# Hydrogen interstitials: maximum shift of a host atom and defect formation energy

What follows are the calculated maximum shift of a host atom and defect formation energy of 8 hydrogen interstitials. The method was PET-OMat-S+D3(BJ), and the program was UPET.

| crystal | crystal structure | defect | max. shift of a host atom (Å) | defect formation energy (eV) |
|---|---|---|---|---|
| AlIn3S6 | R3 | H interstitial, cell of 31 atoms | 0.25 | 0.562 |
| Al4In3As7 | R3m | H interstitial, cell of 43 atoms | 0.54 | 1.072 |
| Si3Ge3N8 | R3 | H interstitial, cell of 29 atoms | 0.17 | 0.539 |
| AlGa3In3Sb7 | R3m | H interstitial, cell of 43 atoms | 0.51 | 0.951 |
| Ti2Ge2SeS | P4mm | H interstitial, cell of 25 atoms | 0.23 | 1.025 |
| CdTe | wurtzite | H interstitial, cell of 37 atoms | 0.61 | 1.348 |
| Mo2TeSe3 | P3m1 | H interstitial, cell of 25 atoms | 0.04 | 0.431 |
| Si4SnC5 | R3m | H interstitial, cell of 41 atoms | 0.19 | 0.942 |

- As a rule, the maximum shift of a host atom is larger where the defect formation energy is higher.
- The H interstitial in Ti2Ge2SeS and the H interstitial in AlIn3S6 break the pattern. The defect formation energy of the H interstitial in Ti2Ge2SeS, 1.025 eV, is higher than the 0.562 eV of the H interstitial in AlIn3S6. Even so, its maximum shift of a host atom is smaller: 0.23 Å against 0.25 Å.
- Of all the crystals here, the H interstitial in CdTe has the highest defect formation energy, at 1.348 eV. The H interstitial in Mo2TeSe3 has the lowest, at 0.431 eV.

Each defect is neutral. Its energy counts atoms as exchanged with the pure elements.